This data set contains 9 point defects in crystals that contain tellurium. For each, SevenNet with SevenNet-l3i5 provides the calculated maximum shift of a host atom, outward shift of the neighbours and defect formation energy.

```
crystal	crystal structure	defect	max. shift of a host atom (Å)	mean outward shift of neighbours (Å)	defect formation energy (eV)
Zn5TeSeS3	R3m	Se-on-S antisite (site 3 of 3), cell of 30 atoms	0.167	0.101	0.1
PbTe	rock salt	Te vacancy, cell of 31 atoms	0.100	0.099	1.5
Pb2TeSe	Cm	Te-on-Pb antisite (site 5 of 6), cell of 24 atoms	0.188	-0.023	1.4
Sb4Te3Se3	Pm	Te-on-Sb antisite (site 3 of 4), cell of 30 atoms	0.129	-0.032	0.6
AgAuTe4	P2/c	Ag vacancy, cell of 23 atoms	0.196	-0.054	0.3
Zn4TeSeS2	Pm	Zn-on-Te antisite, cell of 32 atoms	0.267	-0.062	2.4
Mg4TeSeS2	P3m1	Se-on-Te antisite, cell of 32 atoms	0.181	-0.142	-0.9
ZnTe	I-4m2	Zn vacancy, +1.6% biaxial strain in the (001) plane, cell of 31 atoms	0.247	-0.247	0.7
Cd4Te3Se	R3m	Te vacancy, −3% biaxial strain in the (111) plane, cell of 31 atoms	0.982	-0.455	1.2
```

The table's largest outward shift of the neighbours belongs to the Se-on-S antisite in Zn5TeSeS3 (0.101 Å), its smallest to the Te vacancy in Cd4Te3Se (−0.455 Å). As a rule, though not without exceptions, the outward shift of the neighbours is smaller where the maximum shift of a host atom is larger. The Ag vacancy in AgAuTe4 and the Se-on-Te antisite in Mg4TeSeS2 run against this tendency: the Ag vacancy in AgAuTe4 has the larger maximum shift of a host atom (0.196 Å against 0.181 Å), yet its outward shift of the neighbours is larger (−0.054 Å against −0.142 Å). Defect energies here refer to neutral defects, with atoms exchanged with the pure elements.